# Comparing elastic constant C11 and density across crystals with the fcc structure

All of the numbers in the following table come from calculations with EAM, run in LAMMPS. They give the elastic constant C11 and density of 6 crystals with the fcc structure.

| crystal | C11 (GPa) | density (g/cm³) |
|---|---|---|
| Re | 495.05 | 20.90 |
| Ru | 559.28 | 11.73 |
| Cu | 170.02 | 8.94 |
| Co | 213.47 | 8.76 |
| Zr | 107.67 | 6.51 |
| Mg | 44.49 | 1.78 |

If we sort the table by elastic constant C11, Ru comes out on top with 559.28 GPa, and Mg sits at the bottom with 44.49 GPa. As a rule of thumb for this table, a higher density mostly comes with a higher elastic constant C11, even if not every pair of crystals follows it. The comparison of Re with Ru goes against the trend. Although Re has the higher density of the two, 20.90 g/cm³ rather than 11.73 g/cm³, its elastic constant C11 is lower: 495.05 GPa against 559.28 GPa.